# Table of formation energy, mean nearest-neighbour distance and density for crystals of space group I4/mmm

Here are calculated formation energy, mean nearest-neighbour distance and density for 13 crystals of space group I4/mmm. The calculations were done with PBE+D3(BJ) in VASP 6.6.1. The mean atomic mass needs no calculation and follows directly from each formula.

```
crystal	mean atomic mass (u)	formation energy (eV/atom)	mean nearest-neighbour distance (Å)	density (g/cm³)
PtBi2	204.35	-0.133	2.9709	14.00
Au5HI4	149.35	0.015	2.3008	8.13
PtSn2	144.17	-0.274	2.8769	11.14
WGe2	109.70	-0.029	2.6821	12.16
Hf2Se2C	105.39	-0.751	2.4264	8.17
KI3	104.95	-0.969	3.2971	4.41
Ce2TeO2	87.97	-2.864	2.5589	7.20
Hf2CO2	80.20	-1.260	2.1703	8.69
Cs2Na2Br2O	69.66	-1.464	2.5603	3.20
Sr2CoBr2O2	60.85	-2.090	2.4458	5.26
Sr2FeBr2O2	60.41	-2.165	2.4625	5.16
Zr2CS2	51.72	-0.902	2.3933	4.34
Sr3Fe2Cl2O5	43.79	-2.248	2.2829	4.79
```

The highest formation energy in the table belongs to Au5HI4 (0.015 eV/atom), the lowest to Ce2TeO2 (-2.864 eV/atom). Where the mean atomic mass is higher, the formation energy is usually higher too.

One exception is Ce2TeO2: its mean atomic mass is higher than that of Zr2CS2 (87.97 u against 51.72 u), yet its formation energy is lower (-2.864 eV/atom against -0.902 eV/atom). Of the entries, 6 contain oxygen. Their mean formation energy is -2.015 eV/atom, while the other crystals come to -0.435 eV/atom.